## Results for crystals that contain phosphorus: maximum atomic spin moments

Calculations with revPBE, run in SIESTA, provide the maximum atomic spin moments of the 6 crystals that contain phosphorus below. The crystal structures come from an earlier relaxation with a different method, PBE. The calculations do not produce the mean atomic mass. The formula alone determines it.

| crystal | max. spin moment of an atom (μB) | mean atomic mass (u) |
|---|---|---|
| LiFePO4 (Pnma) | 3.65 | 22.54 |
| Fe4BiP (P4mm) | 2.70 | 77.22 |
| Fe4SbP (P4mm) | 2.61 | 62.69 |
| Fe4AsP (P4mm) | 2.39 | 54.88 |
| NbMnP2 (P-3m1) | 2.14 | 52.45 |
| CaCo2P2 (I4/mmm) | 0.57 | 43.98 |

Knowing the mean atomic mass of a crystal here says little about its maximum atomic spin moment. In the series Fe4AsP 2.39 μB, Fe4SbP 2.61 μB, Fe4BiP 2.70 μB, one element moves down its group of the periodic table, and the maximum atomic spin moment rises at each step. At 3.65 μB, the maximum atomic spin moment of LiFePO4 is the largest in the table. The smallest maximum atomic spin moment belongs to CaCo2P2, with 0.57 μB.